## The density, density of states near the Fermi level and volume per atom of crystals of space group P-4m2 that contain carbon

Here we turn to 6 crystals of space group P-4m2 that contain carbon. Their density, density of states near the Fermi level and volume per atom, as calculated with PBE+D3(BJ) in CP2K, are listed in the table that follows.

```
crystal,density (g/cm³),DOS within 0.2 eV of the Fermi level (states/eV per atom),volume per atom (Å³)
GePb2C,8.26,0.29,25.068
GeSn2C,6.00,0.13,22.274
GePb4C3,8.77,0.19,22.183
GeSn4C3,6.36,0.13,19.047
Si2GeC,3.92,0.20,14.923
Si4GeC3,3.75,0.17,12.234
```

Within this set of crystals, the density and the density of states near the Fermi level vary without any clear connection between them.